Crystals of space group Imm2 that contain nitrogen: mean nearest-neighbour distance and density

Using SevenNet 0.13.0 with SevenNet-l3i5, we calculated the mean nearest-neighbour distance and density of 17 crystals of space group Imm2 that contain nitrogen. The table summarises these values. The mean atomic mass follows from the formula and does not depend on the calculations.

| crystal | mean atomic mass (u) | mean nearest-neighbour distance (Å) | density (g/cm³) |
|---|---|---|---|
| Na2LiN3O6 | 15.9 | 1.5528 | 2.068 |
| Na3PN2O6 | 18.7 | 1.6211 | 2.148 |
| Si2N2O | 20.0 | 1.6765 | 2.710 |
| AlGa2P2N | 40.4 | 2.1700 | 3.975 |
| YScAlN3 | 33.8 | 2.1597 | 4.755 |
| Sc3AlInN5 | 34.7 | 2.1890 | 5.092 |
| YScGaN3 | 40.9 | 2.2088 | 5.577 |
| Y2ScAlInN5 | 43.5 | 2.2510 | 5.683 |
| GaIn2As2N | 77.2 | 2.2687 | 5.887 |
| Sc2AlIn2N5 | 41.7 | 2.2079 | 5.926 |
| YScInN3 | 48.5 | 2.3107 | 6.100 |
| Zr2Ti2VN5 | 39.9 | 2.1505 | 6.250 |
| Zr2NbCN2 | 52.6 | 2.2580 | 7.204 |
| ZrHfTiN3 | 59.9 | 2.2058 | 8.836 |
| Hf2Ti2VN5 | 57.4 | 2.1437 | 9.191 |
| ZrHfNb2WN5 | 70.9 | 2.1961 | 10.416 |
| Hf2TiCN2 | 74.1 | 2.2187 | 10.845 |

The highest density in the table belongs to Hf2TiCN2 (10.845 g/cm³). The lowest density belongs to Na2LiN3O6 (2.068 g/cm³). There is a general tendency for the mean atomic mass to be higher in crystals whose density is higher. Not every pair follows this. Although Zr2Ti2VN5 has a higher density than Y2ScAlInN5 (6.250 g/cm³ against 5.683 g/cm³), its mean atomic mass is lower (39.9 u against 43.5 u). Although the atoms in Y2ScAlInN5 are heavier than in Zr2Ti2VN5, the crystal of Y2ScAlInN5 is less dense. The volumes per atom explain this completely: 12.700 Å³ for Y2ScAlInN5 and 10.605 Å³ for Zr2Ti2VN5. Since density depends only on mass and volume per atom, the larger volume decides the matter. We see the same kind of departure when comparing Zr2NbCN2 with GaIn2As2N. Here Zr2NbCN2 has the higher density, 7.204 g/cm³ as opposed to 5.887 g/cm³, and yet its mean atomic mass (52.6 u) is lower than that of GaIn2As2N (77.2 u). Comparing GaIn2As2N with Zr2NbCN2, we find the heavier atoms in GaIn2As2N, but also the larger volume per atom: 21.775 Å³, compared with 12.116 Å³. The extra volume more than compensates, and that alone makes GaIn2As2N the less dense of the two. For the 4 crystals that contain hafnium, the mean density comes to 9.822 g/cm³. The remaining crystals average 4.875 g/cm³. Consider YScAlN3 4.755 g/cm³, YScGaN3 5.577 g/cm³, YScInN3 6.100 g/cm³. Here a single element is replaced by the one below it in the same group, and each time the density increases.